Calculated band gaps are given for 9 crystals of space group P4/mmm that contain oxygen. The calculations used LDA (VWN) and were run in FLEUR MaX-R8.1. All calculations used geometries relaxed beforehand with PBEsol. The mean atomic mass is not a calculated quantity. It follows directly from the chemical formula.

<table>
<tr><th>crystal</th><th>mean atomic mass (u)</th><th>band gap (eV)</th></tr>
<tr><td>Ca3MgO4</td><td>26</td><td>3.7</td></tr>
<tr><td>Mg2ZrTiO6</td><td>28</td><td>1.0</td></tr>
<tr><td>Ca2ZrTiO6</td><td>32</td><td>2.4</td></tr>
<tr><td>Sr2ZrTiO6</td><td>41</td><td>2.3</td></tr>
<tr><td>MgCdO2</td><td>42</td><td>0.3</td></tr>
<tr><td>K2TaNbO6</td><td>45</td><td>1.8</td></tr>
<tr><td>Ba2ZrTiO6</td><td>51</td><td>1.8</td></tr>
<tr><td>Zn2Cd2SO3</td><td>54</td><td>0.0</td></tr>
<tr><td>NbFePb2O6</td><td>66</td><td>0.0</td></tr>
</table>

The band gap shows no steady trend along Mg2ZrTiO6 1.0 eV, Ca2ZrTiO6 2.4 eV, Sr2ZrTiO6 2.3 eV, Ba2ZrTiO6 1.8 eV. A higher mean atomic mass mostly goes with a smaller band gap in this set. Sr2ZrTiO6 and Mg2ZrTiO6 do not follow this tendency. Sr2ZrTiO6 has the higher mean atomic mass (41 u against 28 u), but its band gap (2.3 eV) is larger than that of Mg2ZrTiO6 (1.0 eV).